We collect here the minimum direct gap and effective electron mass of 7 single layers. Each value was computed with PBEsol using PySCF.

```json
[
  {"crystal": "Bi2Sb2Te5Se", "minimum direct gap (eV)": 1.04, "electron mass (mₑ)": 0.092},
  {"crystal": "Ge2TeSe", "minimum direct gap (eV)": 0.69, "electron mass (mₑ)": 0.092},
  {"crystal": "SnS", "minimum direct gap (eV)": 1.31, "electron mass (mₑ)": 0.146},
  {"crystal": "In2Bi2Te5Se", "minimum direct gap (eV)": 0.57, "electron mass (mₑ)": 0.293},
  {"crystal": "AlGaO3", "minimum direct gap (eV)": 2.23, "electron mass (mₑ)": 0.398},
  {"crystal": "AlInO3", "minimum direct gap (eV)": 1.63, "electron mass (mₑ)": 0.477},
  {"crystal": "ScAlO3", "minimum direct gap (eV)": 2.15, "electron mass (mₑ)": 0.701}
]
```

Where the effective electron mass is larger, the minimum direct gap is usually larger as well. A counterexample is found in In2Bi2Te5Se and Bi2Sb2Te5Se. With 0.293 mₑ against 0.092 mₑ, In2Bi2Te5Se has the larger effective electron mass. With 0.57 eV against 1.04 eV, its minimum direct gap is still smaller than that of Bi2Sb2Te5Se. Of the crystals listed, AlGaO3 has the largest minimum direct gap, at 2.23 eV. The smallest minimum direct gap belongs to In2Bi2Te5Se, at 0.57 eV. The 3 crystals that contain oxygen have a mean minimum direct gap of 2.00 eV. The remaining crystals average 0.90 eV.